## Distance to the site's neighbours, change in volume per atom and maximum gap near the Fermi level of point defects in crystals that contain carbon

The table below lists the distance to the site's neighbours, change in volume per atom and maximum gap near the Fermi level of 13 point defects in crystals that contain carbon, all calculated with GFN1-xTB in tblite.

| crystal | crystal structure | defect | mean distance to neighbours (Å) | change in volume (%) | max. gap near the Fermi level (eV) |
|---|---|---|---|---|---|
| C | diamond | N-doped, +0.5% biaxial strain in the (111) plane, cell of 32 atoms | 1.6167 | 0.1 | 4.598 |
| GeC7 | P-43m | P-doped, cell of 64 atoms | 1.7374 | −0.4 | 4.208 |
| SiC5 | P3m1 | N-doped, +0.75% biaxial strain in the (0001) plane, cell of 54 atoms | 1.8244 | −0.1 | 1.123 |
| Si4PbC5 | I-4 | 5% N | 1.9748 | −0.4 | 2.232 |
| Si6SnC7 | R3m | 4.76% B | 2.0133 | 1.0 | 1.266 |
| Si7SnC8 | R3m | 4.17% B | 2.0148 | 0.9 | 1.638 |
| TiSi5C6 | P3m1 | Sb-doped, cell of 48 atoms | 2.1018 | 0.6 | 0.658 |
| Si5PbC6 | P3m1 | Al-doped, cell of 36 atoms | 2.1315 | 0.8 | 2.100 |
| Si2C3 | I-4m2 | F-doped, cell of 50 atoms | 2.1635 | 0.3 | 1.715 |
| TiSi3C4 | P-4m2 | Hf-doped, cell of 32 atoms | 2.1898 | 2.4 | 0.628 |
| SiGe3C4 | Cm | 25% Sb | 2.2173 | 2.3 | 1.020 |
| Si4SnC5 | P3m1 | As-doped, cell of 40 atoms | 2.2822 | 3.5 | 1.202 |
| GeC | P3m1 | P-doped, cell of 30 atoms | 2.3268 | 5.3 | 1.486 |

A mean change in volume per atom of 2.4 % applies to the 3 crystals that contain germanium, against 0.9 % for all other entries. Crystals with a larger change in volume per atom tend to have a larger distance to the site's neighbours as well, though there are exceptions. Counterexample: Si6SnC7 with 4.76% B, change in volume per atom 1.0 %, distance to the site's neighbours 2.0133 Å, against F-doped Si2C3, change in volume per atom 0.3 %, distance to the site's neighbours 2.1635 Å. The change in volume per atom is larger for Si6SnC7 with 4.76% B, the distance to the site's neighbours smaller.